What you see in the table are the ionisation energy and band gap of 8 films with (11-20) faces, calculated with HSE06@PBE using GPAW. We took the structures as relaxed with PBEsol and did not relax them again.

```
crystal,crystal structure,film,ionisation energy (eV),band gap (eV)
GeSnTeS(11-20),R3m,8.2 Å,4.872,1.097
AlInP2(11-20),R3m,6.0 Å,5.891,1.232
InAgO2(11-20),R-3m,9.9 Å,6.094,1.585
CdPbSeS(11-20),R3m,8.1 Å,5.285,1.885
ZnSiN2(11-20),R3m,7.6 Å,6.475,2.579
Zn2AsI(11-20),P3m1,4.2 Å,6.213,3.455
NaTlF2(11-20),R-3m,7.0 Å,6.146,4.119
K2BrCl(11-20),R-3m,6.8 Å,6.423,5.003
```

- The band gap spans from 1.097 eV for GeSnTeS(11-20) up to 5.003 eV for K2BrCl(11-20).
- The ionisation energy and the band gap mostly go up together here. Where the ionisation energy is higher, the band gap is usually larger too.
- One pair that breaks the pattern is ZnSiN2(11-20) and NaTlF2(11-20). The ionisation energy of ZnSiN2(11-20) is 6.475 eV and that of NaTlF2(11-20) is 6.146 eV, yet the band gap of ZnSiN2(11-20), 2.579 eV, is smaller than the 4.119 eV of NaTlF2(11-20).
- For ZnSiN2(11-20) and K2BrCl(11-20) the ionisation energy is almost equal, 6.475 eV versus 6.423 eV. The band gap is not: 2.579 eV versus 5.003 eV.